Table of mean nearest-neighbour distance, band gap and electron affinity for films with (11-20) faces

The table lists the mean nearest-neighbour distance, band gap and electron affinity of 14 films with (11-20) faces. All values were calculated with LDA in VASP.

```
crystal            crystal structure   film  mean nearest-neighbour distance (Å)  band gap (eV)  electron affinity (eV)
SiPbC2(11-20)                   P3m1  5.1 Å                               1.8405            0.3                    4.58
GaAlN2(11-20)                   P3m1  9.4 Å                               1.8520            2.4                    3.66
YAlO3(11-20)                    P3m1  6.6 Å                               1.8708            3.3                    1.76
RbLiO(11-20)                P6_3/mmc  6.8 Å                               2.0261            1.2                    1.13
CaZrO3(11-20)                   P3m1  7.1 Å                               2.0366            3.5                    1.31
LiBSe2(11-20)                   P3m1  7.0 Å                               2.0650            1.3                    3.68
GaInAsN(11-20)                  P3m1  7.1 Å                               2.1337            0.2                    4.53
ZnS(11-20)                       R3m  3.7 Å                               2.2163            3.0                    3.37
Zn4SeS3(11-20)                  P3m1  3.8 Å                               2.2331            3.0                    3.37
Ga3SbP2(11-20)                  P3m1  7.9 Å                               2.3669            0.8                    4.35
Mg4Se3S(11-20)                   R3m  8.2 Å                               2.4496            2.8                    3.66
AlIn4As2P3(11-20)                R3m  6.2 Å                               2.4829            0.4                    4.94
CdHgTeSe(11-20)                 P3m1  8.8 Å                               2.6222            1.0                    4.61
InSb(11-20)                 wurtzite  4.5 Å                               2.7494            1.2                    3.93
```

- There is an inverse trend between the electron affinity and the band gap. Crystals with a larger electron affinity mostly show a smaller band gap.
- An exception is ZnS(11-20). Its electron affinity of 3.37 eV is larger than the 1.13 eV of RbLiO(11-20). Its band gap of 3.0 eV is larger than the 1.2 eV of RbLiO(11-20).
- The mean electron affinity is 1.40 eV for the 3 crystals that contain oxygen. It is 4.06 eV for the remaining ones.
- The smallest electron affinity belongs to RbLiO(11-20) (1.13 eV). The largest belongs to AlIn4As2P3(11-20) (4.94 eV).